# Volume per atom and band gap of crystals of space group Pm that contain chlorine

Logged here are 8 crystals of space group Pm that contain chlorine with their volume per atom and band gap, computed at the PBEsol level using GPAW.

| crystal | volume per atom (Å³) | band gap (eV) |
|---|---|---|
| Cs4Sn4Br5Cl7 | 32.908 | 2.73 |
| Cs4Pb4Br11Cl | 36.390 | 2.75 |
| Cs4ZnHgCl8 | 33.928 | 3.14 |
| Y2Br3Cl3 | 27.565 | 3.25 |
| Cs2GeSnCl6 | 33.833 | 3.26 |
| CsRbGe2Cl6 | 31.187 | 3.59 |
| Ca2Br3Cl | 30.781 | 4.48 |
| Ba4Cl3F5 | 23.229 | 5.60 |

Taken across the table, the crystals with the larger band gap mostly show the smaller volume per atom. Cs4ZnHgCl8 goes against this: its band gap is larger than that of Cs4Sn4Br5Cl7 (3.14 eV against 2.73 eV), yet its volume per atom is larger (33.928 Å³ against 32.908 Å³).

Averaged over the 5 crystals that contain caesium, the band gap is 3.09 eV. For the remainder the average is 4.44 eV. The band gap is largest for Ba4Cl3F5 (5.60 eV) and smallest for Cs4Sn4Br5Cl7 (2.73 eV). With a band gap of 3.25 eV, Y2Br3Cl3 is very near Cs2GeSnCl6 at 3.26 eV. The volume per atom is another matter: 27.565 Å³ against 33.833 Å³.